# Computed values for films with (010) faces: electron affinity, ionisation energy and minimum direct gap

We look at 11 films with (010) faces in this table. The columns hold the electron affinity, ionisation energy and minimum direct gap. Every value was calculated with VASP using r2SCAN. The structures used here were not relaxed with the same method. They had been relaxed with PBEsol first.

| crystal | crystal structure | film | electron affinity (eV) | ionisation energy (eV) | minimum direct gap (eV) |
|---|---|---|---|---|---|
| MgZn3O4(010) | Cm | 6.5 Å | 3.8 | 6.121 | 2.3 |
| Al2SiGeO7(010) | Cm | 3.9 Å | 4.2 | 6.008 | 1.8 |
| Cd2SnO4(010) | Pbam | 14.9 Å | 5.1 | 6.051 | 1.0 |
| AlH3(010) | Pnnm | 11.0 Å | 3.1 | 6.578 | 3.5 |
| YScIn2N4(010) | Cm | 6.6 Å | 3.6 | 4.163 | 0.5 |
| MgCd3Ge4N8(010) | – | 14 Å, Mg at the surface | 4.2 | 5.710 | 1.5 |
| CsPbI3(010) | Pnma | 9.5 Å | 2.8 | 5.881 | 3.1 |
| LiC(010) | Immm | 4.8 Å | 2.3 | 6.226 | 4.0 |
| Ca2CuO3(010) | Immm | 7.6 Å | 3.4 | 4.161 | 0.8 |
| ZnCd3Te4(010) | Cm | 9.0 Å | 3.4 | 5.624 | 2.3 |
| InAlN2(010) | Pna2_1 | 10.0 Å | 4.0 | 5.734 | 1.7 |

Start with the extremes. LiC(010) has the largest minimum direct gap in the table, at 4.0 eV. YScIn2N4(010) has the smallest, at 0.5 eV. Now compare ionisation energy and minimum direct gap. Crystals with a higher ionisation energy mostly have a larger minimum direct gap as well. This is a tendency, not a strict rule. Here is a case that breaks the rule. Cd2SnO4(010) has an ionisation energy of 6.051 eV, ZnCd3Te4(010) one of 5.624 eV. So the ionisation energy is higher for Cd2SnO4(010). Its minimum direct gap is 1.0 eV, though, and that is smaller than 2.3 eV for ZnCd3Te4(010).